### Calculated density and volume per atom of crystals that contain gallium

The table gives density and volume per atom for 10 crystals that contain gallium, calculated with PBEsol in VASP. The column of mean atomic mass needs no calculation, only the formula.

| crystal | structure | density (g/cm³) | volume per atom (Å³) | mean atomic mass (u) |
|---|---|---|---|---|
| GaInTlAs3 | C222_1 | 6.3 | 26.9 | 102 |
| GaIn | zinc blende | 5.2 | 29.4 | 92 |
| GaInAs2 | P1 | 5.4 | 25.5 | 84 |
| La2GaP3 | P-4m2 | 5.6 | 21.9 | 73 |
| GaGe3 | Fm-3m | 6.5 | 18.3 | 72 |
| GaInN2 | P3m1 | 6.6 | 13.4 | 53 |
| GaS | P6_3/mmc | 3.9 | 21.9 | 51 |
| GaP | C2/m | 4.9 | 17.1 | 50 |
| AlGa2P3 | Immm | 4.4 | 16.4 | 43 |
| GaAl3N4 | P-43m | 4.0 | 10.7 | 26 |

As a rule, though with exceptions, a crystal with a larger volume per atom here also has a higher mean atomic mass. Not every pair follows the tendency. GaP has a larger volume per atom than GaInN2 (17.1 Å³ and 13.4 Å³), but its mean atomic mass is lower (50 u and 53 u).